**A look at films with (001) faces through their work function and maximum atomic spin moment**

Here are 9 films with (001) faces, each with its work function and maximum atomic spin moment as calculated by LDA. The calculations were run in GPAW. The crystal structures used here had been relaxed beforehand with a different method, PBE.

| crystal | crystal structure | film | work function (eV) | max. spin moment of an atom (μB) |
|---|---|---|---|---|
| Mn3CoB4(001) | – | 8 Å, Co at the surface | 5.332 | 1.563 |
| VO2(001) | rutile | 7.1 Å | 5.133 | 0.748 |
| MnB(001) | – | 8 Å, Mn at the surface | 5.077 | 2.173 |
| V3Mn2O10(001) | – | 7 Å, Mn at the surface | 5.070 | 3.481 |
| MnTe2(001) | Pa-3 | 12.8 Å | 4.907 | 3.490 |
| KMnS2(001) | C2/c | 9.7 Å | 4.707 | 2.791 |
| KFeSe2(001) | C2/c | 10.4 Å | 4.597 | 2.328 |
| Nb2V3O10(001) | – | 7 Å, Nb at the surface | 4.527 | 1.076 |
| Ti2V3O10(001) | – | 7 Å, Ti at the surface | 4.253 | 0.869 |

In this table, the maximum atomic spin moment and the work function show no clear relation to each other.